For 6 crystals of space group Pm-3m that contain antimony, the table gives the band gap, lattice parameter a and effective electron mass as calculated with PBEsol in VASP. Band gaps from PBEsol usually lie below the measured values.

| crystal | band gap (eV) | a (Å) | electron mass (mₑ) |
|---|---|---|---|
| Li12BiSb3 | 0.453 | 6.5284 | 0.3 |
| Ca3SbN | 0.314 | 4.8110 | 0.1 |
| Sr3SbCl3 | 1.504 | 6.2177 | 0.4 |
| Ca3SbCl3 | 1.648 | 5.8888 | 0.4 |
| Li12Bi3Sb | 0.391 | 6.6062 | 0.3 |
| Mg3SbH3 | 1.349 | 5.2094 | 0.2 |

On the whole, the effective electron mass rises with the band gap, though not in every case. A counterexample is Mg3SbH3, whose band gap of 1.349 eV is larger than the 0.391 eV of Li12Bi3Sb, while its effective electron mass, 0.2 mₑ, is smaller than the 0.3 mₑ found for Li12Bi3Sb.